Here we turn to 8 films that contain tungsten, whose work function, surface energy and density of states near the Fermi level were calculated with PBEsol. All calculations were made in VASP, and the table below sets out the results.

| crystal | crystal structure | film | work function (eV) | surface energy (J/m²) | DOS within 0.2 eV of the Fermi level (states/eV per atom) |
|---|---|---|---|---|---|
| VWGe4(110) | C2/m | 12.2 Å | 4.9 | 1.833 | 0.571 |
| IrWO4(100) | Cmmm | 9.8 Å | 5.5 | 1.908 | 0.600 |
| W2Si3Ge(010) | Cmmm | 11.9 Å | 4.5 | 2.428 | 0.501 |
| VWSi4(110) | C2/m | 11.7 Å | 5.0 | 2.542 | 0.503 |
| NiW3(111) | Cu3Au type | 8.9 Å | 5.1 | 3.117 | 1.109 |
| WMo(001) | Imma | 17.8 Å | 4.8 | 3.317 | 0.631 |
| W5Mo(010) | Cmmm | 4.5 Å | 4.7 | 3.360 | 1.027 |
| WMo6(11-20) | R-3 | 5.9 Å | 4.3 | 3.409 | 1.058 |

A higher density of states near the Fermi level mostly goes together with a higher surface energy in this table, although some crystals depart from this. The tendency does not hold for VWGe4(110) and W2Si3Ge(010). Here the crystal with the higher density of states near the Fermi level, VWGe4(110) (0.571 states/eV per atom against 0.501 states/eV per atom), has the lower surface energy: 1.833 J/m² against 2.428 J/m². Averaged over the 3 crystals that contain molybdenum, the density of states near the Fermi level comes to 0.905 states/eV per atom, compared with 0.657 states/eV per atom for the rest.